# Table of formation energy, volume per atom, band gap and effective electron mass for crystals that contain silicon

Ran 8 crystals that contain silicon in VASP with PBEsol. The table lists the resulting formation energy, volume per atom, band gap and effective electron mass.

| crystal | formation energy (eV/atom) | volume per atom (Å³) | band gap (eV) | electron mass (mₑ) |
|---|---|---|---|---|
| BeAg2SiS4 (C2) | -0.48 | 18.797 | 1.1 | 0.3 |
| SiAs2O7 (P6_3/m) | -1.64 | 13.004 | 3.1 | 0.5 |
| SiSnSe4 (C2) | -0.25 | 30.603 | 1.0 | 0.4 |
| Hf2Si3GeN8 (Pm) | -1.11 | 12.584 | 2.2 | 0.7 |
| Hf3Si6Ge3N16 (P1) | -1.00 | 12.295 | 2.9 | 0.5 |
| Hf3SiO8 (Amm2) | -3.24 | 10.476 | 3.5 | 0.8 |
| SiO2 (I-4m2) | -2.86 | 21.157 | 5.8 | 0.6 |
| Tl3SiF7 (P4/mbm) | -2.45 | 16.328 | 3.4 | 0.5 |

Most crystals here follow one pattern. The larger the effective electron mass, the lower the formation energy. A few break it. Not all pairs follow. For Hf2Si3GeN8, effective electron mass is 0.7 mₑ and formation energy is -1.11 eV/atom. For Tl3SiF7, effective electron mass is 0.5 mₑ and formation energy is -2.45 eV/atom. So the larger effective electron mass comes with the higher formation energy here. The effective electron mass of Hf3SiO8 is the largest here, 0.8 mₑ. That of BeAg2SiS4 is the smallest, 0.3 mₑ. The 3 crystals that contain hafnium average 0.7 mₑ in effective electron mass. The others average 0.5 mₑ. With PBEsol, calculated band gaps usually fall below measured ones.